Below are the effective electron mass, effective hole mass and minimum direct gap of 7 crystals that contain antimony. The values come from revTPSS calculations done in VASP 6.6.1, not from measurement. The crystal structures were relaxed beforehand with r2SCAN, a different method from the one used for these values. No calculation was needed for the mean atomic mass, which is given by the formula.

| crystal | structure | mean atomic mass (u) | electron mass (mₑ) | hole mass (mₑ) | minimum direct gap (eV) |
|---|---|---|---|---|---|
| CsSb | P2_1/c | 127.3 | 0.45 | 0.6 | 0.754 |
| KSb | P2_1/c | 80.4 | 0.42 | 1.5 | 0.821 |
| Sc2Hg3Sb4 | P-43m | 131.0 | 0.40 | 0.1 | 0.610 |
| Na3SbO4 | I-43m | 31.8 | 0.38 | 2.2 | 2.623 |
| Al7Sb2As2P3 | R3m | 48.2 | 0.33 | 0.3 | 0.920 |
| NaSb | P2_1/c | 72.4 | 0.27 | 0.7 | 0.729 |
| AlIn2SbP2 | I-4m2 | 73.4 | 0.07 | 0.1 | 0.513 |

At the top of the range in minimum direct gap sits Na3SbO4 with 2.623 eV, and at the bottom AlIn2SbP2 with 0.513 eV. The effective hole mass and the minimum direct gap broadly follow each other in this table: where one is larger, the other is mostly larger. Compare NaSb and Al7Sb2As2P3: NaSb has a larger effective hole mass, 0.7 mₑ against 0.3 mₑ, and still its minimum direct gap of 0.729 eV is smaller than the 0.920 eV of Al7Sb2As2P3.